For this part of the report we calculated the c-axis thermal expansion coefficient at 300 K, bulk modulus and shear modulus of 6 crystals that contain mercury using PBEsol in VASP 6.6.1, and the results are collected in the table.

<table>
<tr><th>crystal</th><th>c-axis thermal expansion coefficient at 300 K (×10⁻⁶/K)</th><th>bulk modulus (GPa)</th><th>shear modulus (GPa)</th></tr>
<tr><td>CaHgO2 (R-3m)</td><td>2.65</td><td>75.0</td><td>18</td></tr>
<tr><td>CdHgTeSe (P3m1)</td><td>2.01</td><td>45.8</td><td>13</td></tr>
<tr><td>Cs2HgSnTe4 (I-42m)</td><td>17.19</td><td>16.2</td><td>7</td></tr>
<tr><td>Rb2HgSnTe4 (I-42m)</td><td>20.37</td><td>17.4</td><td>8</td></tr>
<tr><td>MgHgS2 (P3m1)</td><td>1.27</td><td>58.6</td><td>16</td></tr>
<tr><td>ZnHgS2 (P3m1)</td><td>2.03</td><td>66.4</td><td>22</td></tr>
</table>

- Of all the crystals in the table, ZnHgS2 has the highest shear modulus (22 GPa) and Cs2HgSnTe4 the lowest (7 GPa).
- In general, the bulk modulus and the shear modulus go up together, although not in every case.
- One case that goes against this is CaHgO2 compared with ZnHgS2. With a bulk modulus of 75.0 GPa against 66.4 GPa, CaHgO2 has the higher bulk modulus, but its shear modulus of 18 GPa is lower than the 22 GPa of ZnHgS2.
- On average, the shear modulus is 9 GPa for the 3 crystals that contain tellurium and 19 GPa for the rest.